# Mean nearest-neighbour distance and heat capacity at 300 K for a set of crystals of space group P-43m

For 9 crystals of space group P-43m, we calculated the mean nearest-neighbour distance and heat capacity at 300 K with PBEsol, using VASP. The results are collected in the table below.

| crystal | mean nearest-neighbour distance (Å) | isobaric heat capacity at 300 K (J/(K·mol of atoms)) |
|---|---|---|
| Be4Te3S | 2.26 | 20 |
| Li4Zn4As3P | 2.50 | 23 |
| Ni4Si5Ge3 | 2.37 | 23 |
| Nb4FeRu3Sb4 | 2.59 | 23 |
| Zr3TiNi4Sn4 | 2.59 | 24 |
| Sc4Ni3PdSb4 | 2.63 | 24 |
| Hg4SeS3 | 2.57 | 24 |
| BeHg3Te4 | 2.60 | 24 |
| MgHg3Te4 | 2.81 | 24 |

The heat capacity at 300 K and the mean nearest-neighbour distance broadly follow each other in this table: where one is higher, the other is mostly larger. Against the tendency, the mean nearest-neighbour distance of Hg4SeS3 is smaller than that of Nb4FeRu3Sb4 (2.57 Å against 2.59 Å), even though Hg4SeS3 has the higher heat capacity at 300 K (24 J/(K·mol of atoms) against 23 J/(K·mol of atoms)).